What follows are the calculated effective hole mass, mean nearest-neighbour distance, effective electron mass and band gap of 18 crystals of 5 elements. The method was PBE, and the program was VASP.

```
crystal         structure  hole mass (mₑ)  mean nearest-neighbour distance (Å)  electron mass (mₑ)  band gap (eV)
RbZn2BCl2O3           R32            2.01                               1.9318                0.49            3.7
RbZn2BO3F2            R32            2.03                               1.8024                0.55            3.4
BaSrZrHfO6           P2/m            1.27                               2.2289                0.52            3.4
Hf4SiGeSn2O16       P-4m2            1.54                               1.8763                0.47            3.1
MgZnSiSnO6             R3            3.76                               1.8941                0.29            2.7
Hf2TiSnPb4O12        Imm2            0.63                               2.0957                0.33            2.4
SrHfTiPbO6           Pmmm            0.51                               2.1646                0.78            2.3
RbCd2BO3F2            R32            2.26                               1.9112                0.56            2.2
Mg2Zn2TeSe2S      P-42_1m            0.42                               2.4857                0.15            1.7
YScAlInN4              Pm            2.28                               2.1087                0.40            1.4
MgZn4Cd3Se3S5          Cm            0.40                               2.4391                0.13            1.2
Mg2Zn3CdSe5S         P3m1            0.44                               2.5163                0.14            1.1
MgZnCd2S2O2          Amm2            0.44                               2.1470                0.17            1.1
Al4Ga2InAs6P           Cm            0.18                               2.4678                0.07            0.9
Zn3PbTe2SeS            Cm            0.78                               2.5361                0.29            0.9
YScAlGaN4            P2/m            0.25                               2.0856                0.14            0.7
CsRb3Pd2Bi2As2       Amm2            0.72                               2.9877                0.23            0.5
Mg2ZnCd2Hg3Te8         Cm            0.12                               2.7959                0.04            0.4
```

There is a clear tendency here. The band gap is usually smaller when the mean nearest-neighbour distance is larger. Mg2Zn2TeSe2S and YScAlGaN4 go against this tendency. Mg2Zn2TeSe2S has the larger mean nearest-neighbour distance, 2.4857 Å against 2.0856 Å. Yet its band gap is larger, 1.7 eV against 0.7 eV. Of all the crystals here, CsRb3Pd2Bi2As2 has the largest mean nearest-neighbour distance, at 2.9877 Å. RbZn2BO3F2 has the smallest, at 1.8024 Å. Take Hf2TiSnPb4O12 and YScAlGaN4. Their mean nearest-neighbour distance is almost equal, at 2.0957 Å and 2.0856 Å. Yet the band gap is 2.4 eV for one and 0.7 eV for the other. Band gaps from PBE typically fall short of measured values.